Here we compare 14 crystals of space group Pm. For each one the table gives the bulk modulus, shear modulus and volume per atom. The values come from PBE calculations in the unnamed plane-wave code.

| crystal | bulk modulus (GPa) | shear modulus (GPa) | volume per atom (Å³) |
|---|---|---|---|
| Si2GeSnO8 | 223.9 | 134 | 9.5 |
| SiGe2SnO8 | 210.8 | 122 | 10.0 |
| ScAlGa2N4 | 164.4 | 78 | 12.2 |
| AlIn3N4 | 136.1 | 64 | 14.5 |
| RbNaH2O2 | 12.6 | 6 | 17.3 |
| Si7Ge | 85.1 | 60 | 20.8 |
| Al2Ga2SbAs3 | 59.3 | 37 | 25.1 |
| AlGa2SbAs2 | 55.3 | 35 | 25.7 |
| Ga4Sb2AsP | 54.0 | 34 | 25.9 |
| Ge3SnTe2S2 | 21.5 | 17 | 26.2 |
| ZrAsPS6 | 16.9 | 9 | 27.2 |
| Ge3SnTe2Se2 | 32.9 | 19 | 27.3 |
| AlInBiAs | 43.0 | 22 | 31.1 |
| Sb4Te4SeS | 13.3 | 9 | 33.0 |

As a rule, a higher bulk modulus comes with a higher shear modulus. The rule is a tendency, not a law. Group the crystals. Those that contain silicon (3 of them) average 173.3 GPa in bulk modulus. The remaining ones average 55.4 GPa.

Volumes from PBE are usually slightly larger than measured, and densities are therefore slightly too low.